Crystals that contain aluminium: refractive index, basal-plane lattice thermal conductivity at 300 K and c-axis phonon-limited hole mobility at 300 K

This table gives calculated values of the refractive index, basal-plane lattice thermal conductivity at 300 K and c-axis phonon-limited hole mobility at 300 K for 13 crystals that contain aluminium. The calculations were carried out with PBEsol in Quantum ESPRESSO. Mobilities combine HSE06 bands (VASP) with GGA electron–phonon couplings (Quantum ESPRESSO).

```
crystal,structure,long-wavelength refractive index,basal-plane lattice thermal conductivity at 300 K (W/(m K)),c-axis phonon-limited hole mobility at 300 K (cm²/(V s))
GaAlN2,P3m1,2.27,195,21
Al2GaN3,P3m1,2.24,158,2
AlGa2N3,I-4m2,2.33,133,62
ScAl2N3,I-4m2,2.36,110,27
AlP,wurtzite,2.90,78,78
AlBP2,R3m,3.15,62,87
AlAs,wurtzite,3.10,61,127
GaAlP2,P3m1,3.08,54,115
GaAlP2,P-4m2,3.08,49,129
AlInP2,P3m1,3.07,42,77
AlInP2,P-4m2,3.09,39,180
AlBN2,R3m,2.20,27,11
Al2InN3,P-3m1,2.57,15,77
```

Among the crystals in the table, AlInP2 (P-4m2) has the highest c-axis phonon-limited hole mobility at 300 K, at 180 cm²/(V s), and Al2GaN3 the lowest, at 2 cm²/(V s). In general, the c-axis phonon-limited hole mobility at 300 K is higher where the refractive index is higher, with some exceptions. The comparison of AlBP2 with GaAlP2 (P-4m2) runs against this pattern. Although AlBP2 has a higher refractive index (3.15 versus 3.08), its c-axis phonon-limited hole mobility at 300 K of 87 cm²/(V s) is lower than that of GaAlP2 (P-4m2) (129 cm²/(V s)).